Sheets that contain tellurium: calculated band gap and mean nearest-neighbour distance

The table below collects the band gap and mean nearest-neighbour distance of 12 sheets that contain tellurium, all of which were calculated at the GFN1-xTB level with tblite.

```
crystal	band gap (eV)	mean nearest-neighbour distance (Å)
W3TeSeS4	1.953	2.457
Nb3TeS5	0.000	2.465
NbMo2TeSeS4	0.000	2.472
Mo3TeS5	1.309	2.482
W3TeSe3S2	2.004	2.482
Nb3TeSe2S3	0.000	2.484
Pt3TeSe2S3	1.155	2.484
Zr2W2TeSeS6	0.155	2.495
Pt6TeSe10S	0.970	2.516
W3TeSe5	1.992	2.540
Pt3TeSe5	0.960	2.552
Mo3TeSe5	1.353	2.575
```

Although the mean nearest-neighbour distances of W3TeSe3S2 (2.482 Å) and Nb3TeSe2S3 (2.484 Å) are almost equal, their band gaps differ markedly, at 2.004 eV and 0.000 eV. Within this table, the mean nearest-neighbour distance and the band gap show no clear relation to each other.